The distance to the site's neighbours and substitution energy of cadmium-doped crystals

I ran MACE-MPA-0+D3(BJ) calculations in MACE 0.3.16 for 7 cadmium-doped crystals, and the table below gives the distance to the site's neighbours and substitution energy that came out of them.

```
crystal    crystal structure                      defect  mean distance to neighbours (Å)  substitution energy (eV)
Al2SiO5                  P-1  Cd-doped, cell of 32 atoms                            2.177                       7.1
Y3InN4                  R-3m  Cd-doped, cell of 32 atoms                            2.498                       4.7
Al2Ga3As5                R3m  Cd-doped, cell of 30 atoms                            2.603                       1.0
AlGaInP3                P3m1  Cd-doped, cell of 36 atoms                            2.563                       0.8
AlIn5P6                   Pm  Cd-doped, cell of 24 atoms                            2.547                       0.4
InP              zinc blende  Cd-doped, cell of 32 atoms                            2.578                       0.3
Ga3Te2Se                C2/m  Cd-doped, cell of 36 atoms                            2.719                       0.2
```

- The highest substitution energy belongs to Cd-doped Al2SiO5 and the lowest substitution energy belongs to Cd-doped Ga3Te2Se, with values of 7.1 eV and 0.2 eV.
- The substitution energy and the distance to the site's neighbours broadly run against each other here, so that a higher substitution energy usually comes with a smaller distance to the site's neighbours.
- Cd-doped Al2Ga3As5 and Cd-doped AlIn5P6 go against the trend. With a substitution energy of 1.0 eV, Cd-doped Al2Ga3As5 lies above Cd-doped AlIn5P6 at 0.4 eV, while its distance to the site's neighbours is larger, at 2.603 Å against 2.547 Å.
- If you separate out the 3 crystals that contain phosphorus, their mean substitution energy is 0.5 eV, against 3.2 eV for the remaining ones.

These are neutral defects, and their energies assume the atoms are exchanged with the pure elements.